## Computed density of states near the Fermi level, mean nearest-neighbour distance and work function of selected sheets that contain molybdenum

The following table summarises the density of states near the Fermi level, mean nearest-neighbour distance and work function of 9 sheets that contain molybdenum, each calculated with PBEsol as implemented in VASP 6.6.1.

| crystal | DOS within 0.2 eV of the Fermi level (states/eV per atom) | mean nearest-neighbour distance (Å) | work function (eV) |
|---|---|---|---|
| Ti2MoS6 | 0.74 | 2.3929 | 6.036 |
| Hf2MoS6 | 0.56 | 2.4635 | 5.668 |
| HfNbMoS6 | 0.55 | 2.4409 | 5.484 |
| Hf4MoSe10 | 0.45 | 2.6132 | 5.407 |
| WMo3S12 | 0.35 | 2.2427 | 5.316 |
| WMoSe6 | 0.38 | 2.3795 | 4.934 |
| IrMoS4 | 0.37 | 2.3891 | 4.838 |
| Mo2GeO2 | 0.95 | 1.9842 | 4.776 |
| ReMo2S6 | 0.49 | 2.3718 | 4.240 |

Looking down the table, one sees that the mean nearest-neighbour distance mostly follows the work function: crystals with a larger work function usually have a larger mean nearest-neighbour distance. A comparison of Ti2MoS6 with Hf4MoSe10 runs against this tendency: Ti2MoS6 has a larger work function (6.036 eV against 5.407 eV), and yet its mean nearest-neighbour distance, 2.3929 Å, is smaller than the 2.6132 Å of Hf4MoSe10. Of all entries, Hf4MoSe10 shows the largest mean nearest-neighbour distance, at 2.6132 Å, while Mo2GeO2 shows the smallest mean nearest-neighbour distance, at 1.9842 Å.